## Computed net spin moment per atom and work function for a set of sheets that contain tellurium

Listed in this table are 7 sheets that contain tellurium, together with their net spin moment per atom and work function. All values were calculated with LDA using GPAW. These calculations start from structures that had been relaxed with rev-vdW-DF2.

| crystal | form | net moment per atom (μB) | work function (eV) |
|---|---|---|---|
| HfCrTe2S2 | single layer | 0.41 | 5.4 |
| HfVTe2S2 | 2 layers | 0.19 | 5.3 |
| VTe2 | 2 layers | 0.29 | 5.3 |
| CrTe2 | 2 layers | 0.80 | 5.2 |
| VTeSe | 2 layers | 0.27 | 5.1 |
| HfVTe4 | single layer | 0.22 | 5.0 |
| FeTe | 3 layers | 0.98 | 4.4 |

Within this set of crystals, the work function shows no evident dependence on the net spin moment per atom. Of the crystals in the table, HfCrTe2S2 has the largest work function, at 5.4 eV, and FeTe the smallest, at 4.4 eV.